## Elastic constant C13, Young's modulus and minimum optical phonon frequency of crystals that contain indium: calculated values

For 14 crystals that contain indium, the elastic constant C13, Young's modulus and minimum optical phonon frequency given here were obtained from calculations with PET-OMat-S, performed in UPET.

```
crystal	C13 (GPa)	Young's modulus (GPa)	min. optical phonon at Γ (cm⁻¹)
Rb2InAuI6 (P4/mmm)	12	20.0	11.2
NaYInAg (P4mm)	21	29.0	72.4
In2HgS4 (I-4)	22	39.2	48.4
Al4GaInSb6 (P3m1)	23	64.3	26.4
LiIn2H6 (P321)	24	25.1	-133.8
In2CuAuSn4 (P-3m1)	26	27.1	32.6
AlInAs2 (R3m)	30	78.0	52.8
GaIn2As2N (P3m1)	39	72.7	18.1
Ga3In2As4P (I-4m2)	41	81.3	48.7
Al2InSbP2 (I-4m2)	46	83.9	68.0
Mn4In5Ni (P4/mmm)	55	93.0	41.8
In8P3N5 (P3m1)	59	94.5	28.1
CrAlInCu (P4mm)	80	123.9	103.4
In2Pd9Sn (P-3m1)	99	110.7	58.5
```

Of all the entries, In2Pd9Sn shows the highest elastic constant C13 (99 GPa), while Rb2InAuI6 shows the lowest elastic constant C13 (12 GPa). In general, the elastic constant C13 tends to be higher where the Young's modulus is higher. NaYInAg and LiIn2H6 do not follow the tendency. The Young's modulus is 29.0 GPa for NaYInAg and 25.1 GPa for LiIn2H6, so higher for NaYInAg, while the elastic constant C13 of NaYInAg (21 GPa) is lower than that of LiIn2H6 (24 GPa). Where a phonon frequency in the table is negative, the value is to be read as imaginary, and the structure is accordingly not stable in this form.